**Calculated distance to the site's neighbours and change in volume per atom of point defects in crystals that contain cadmium**

For 9 point defects in crystals that contain cadmium, I computed the distance to the site's neighbours and change in volume per atom with VASP at the PBEsol level, and the results are collected in the following table.

```
crystal     crystal structure                                                                defect  mean distance to neighbours (Å)  change in volume (%)
CdO                 rock salt                                                              12.5% Cr                            2.080                -2.567
MgCd2Te2Se               P3m1                                            As-doped, cell of 24 atoms                            2.575                -2.186
In2CdO4                spinel                                            Ga-doped, cell of 28 atoms                            1.948                -1.612
Cd2SeS                  P-4m2                                            As-doped, cell of 24 atoms                            2.590                -0.266
ZnCdO2                   P3m1  Al-doped, −2.4% biaxial strain in the (0001) plane, cell of 36 atoms                            1.807                -0.066
ZnCdTe2                  P3m1                                            In-doped, cell of 36 atoms                            2.882                 1.012
MgZn2Cd3O6               P3m1                                            In-doped, cell of 36 atoms                            2.107                 1.751
Mg4CdO5                 I-4m2                                                                 20% N                            2.103                 2.696
Zn3CdO4                    Pm                                             Y-doped, cell of 32 atoms                            2.130                 3.120
```

Among these crystals, the distance to the site's neighbours reaches its maximum of 2.882 Å for In-doped ZnCdTe2 and its minimum of 1.807 Å for Al-doped ZnCdO2. I find no clear connection between the distance to the site's neighbours and the change in volume per atom of these crystals.